For 9 crystals of space group P4/nmm, the bulk modulus, mean nearest-neighbour distance, density and Young's modulus were calculated with PET-OMAD-S using UPET, and the results are collected below.

\begin{tabular}{lrrrr}
\hline
crystal & bulk modulus (GPa) & mean nearest-neighbour distance (Å) & density (g/cm³) & Young's modulus (GPa) \\
\hline
TaVN & 268.98 & 2.10 & 12.0 & 387.71 \\
GaInN2 & 179.09 & 2.10 & 7.9 & 224.03 \\
TiSiSe & 117.21 & 2.57 & 5.5 & 192.37 \\
MoO3 & 105.04 & 1.80 & 4.2 & 165.73 \\
BaCuSF & 63.96 & 2.49 & 5.7 & 79.91 \\
Mg2Ge & 49.41 & 2.70 & 3.3 & 74.61 \\
PbBrF & 42.85 & 2.75 & 7.8 & 44.03 \\
BaSrAl8 & 51.03 & 2.81 & 3.3 & 38.37 \\
BaIn2 & 27.30 & 3.23 & 6.1 & 32.41 \\
\hline
\end{tabular}

In most cases, the higher the bulk modulus, the higher the Young's modulus. Compared with Mg2Ge, BaSrAl8 has a higher bulk modulus (51.03 GPa versus 49.41 GPa) and yet a lower Young's modulus (38.37 GPa versus 74.61 GPa). TaVN has the highest Young's modulus (387.71 GPa) and BaIn2 the lowest Young's modulus (32.41 GPa). Averaged over the 3 crystals that contain barium, the Young's modulus is 50.23 GPa, against 181.41 GPa for the rest.